### Calculated formation energy and volume per atom of crystals of three elements

The table lists the formation energy and volume per atom of 9 crystals of three elements, calculated with LDA in VASP. The mean atomic mass column is obtained from composition alone, not from the calculations.

| crystal | structure | mean atomic mass (u) | formation energy (eV/atom) | volume per atom (Å³) |
|---|---|---|---|---|
| PbBi2Te4 | I-4m2 | 162.22 | −0.130 | 34.5 |
| CdGeBi2 | P-4m2 | 150.75 | 0.165 | 26.7 |
| La2CF | R-3m | 77.21 | −1.583 | 18.3 |
| Re2Se3S | P3m1 | 106.90 | −0.218 | 18.1 |
| La2CeIr9 | R3m | 178.99 | −0.510 | 17.7 |
| Al4CuMo | I4/mmm | 44.57 | −0.206 | 17.0 |
| Al2PN | P-6m2 | 24.74 | −0.069 | 15.8 |
| CoPd6Si | P4/mmm | 90.69 | −0.173 | 13.5 |
| TiIrSi2 | P4/mmm | 74.06 | −0.608 | 13.3 |

The highest formation energy is found for CdGeBi2, the lowest formation energy for La2CF. No correlation between volume per atom and formation energy can be identified from these values. Volume per atom is almost the same for La2CF and Re2Se3S (18.3 Å³, 18.1 Å³), whereas their formation energy values are −1.583 eV/atom and −0.218 eV/atom.